The table lists the mean nearest-neighbour distance and formation energy of 10 crystals of space group P6_3/mmc, calculated with MACE-MPA-0 in MACE. The column of mean atomic mass is derived from the formula and is not a result of the calculations.

```
crystal    mean atomic mass (u)  mean nearest-neighbour distance (Å)  formation energy (eV/atom)
TiO2                         27                                 1.82                     −3.1579
Zn4AlInO7                    40                                 1.98                     −1.9002
LaAuO2                       92                                 2.13                     −2.3492
CuSiB                        34                                 2.17                      0.3739
Ta2AlC                      100                                 2.35                     −0.5725
NbCo2                        70                                 2.51                     −0.1567
Ga2W                        108                                 2.54                      0.5237
GaInSe3                      84                                 2.62                     −0.4075
VRu3                         89                                 2.65                     −0.1335
Lu2In3Co                    126                                 2.90                     −0.2295
```

The mean nearest-neighbour distance ranges from 1.82 Å for TiO2 to 2.90 Å for Lu2In3Co. In most cases, a crystal whose mean nearest-neighbour distance is larger also has a higher mean atomic mass. An exception: NbCo2, with a larger mean nearest-neighbour distance than LaAuO2 (2.51 Å against 2.13 Å), has a mean atomic mass of 70 u, which is lower than the 92 u of LaAuO2. The same deviation also occurs for GaInSe3 and Ta2AlC. With 2.62 Å, GaInSe3 has the larger mean nearest-neighbour distance of the two (Ta2AlC: 2.35 Å), yet its mean atomic mass of 84 u is lower than the 100 u of Ta2AlC. The mean nearest-neighbour distance is almost equal for LaAuO2 and CuSiB, at 2.13 Å and 2.17 Å. Their mean atomic mass differs clearly: 92 u against 34 u.